### Crystals of space group P4/nmm: density of states near the Fermi level and mean nearest-neighbour distance

This table records the density of states near the Fermi level and mean nearest-neighbour distance calculated for 11 crystals of space group P4/nmm. GPAW was used with PBEsol throughout.

| crystal | DOS within 0.2 eV of the Fermi level (states/eV per atom) | mean nearest-neighbour distance (Å) |
|---|---|---|
| ZrCuPb2 | 0.52 | 2.86 |
| TiTa | 1.80 | 2.80 |
| YTiSi | 1.07 | 2.76 |
| ZrAl2Cu | 0.42 | 2.71 |
| LaAl2Pd2 | 0.77 | 2.67 |
| MgCuAs | 0.06 | 2.58 |
| PdMoGe | 0.64 | 2.57 |
| NiCu | 1.08 | 2.45 |
| LiFeP | 0.52 | 2.34 |
| TaMoN | 0.25 | 2.17 |
| TaRuN | 0.73 | 2.12 |

The calculated mean nearest-neighbour distance was largest for ZrCuPb2 (2.86 Å) and smallest for TaRuN (2.12 Å). The density of states near the Fermi level and the mean nearest-neighbour distance appeared unrelated across the table.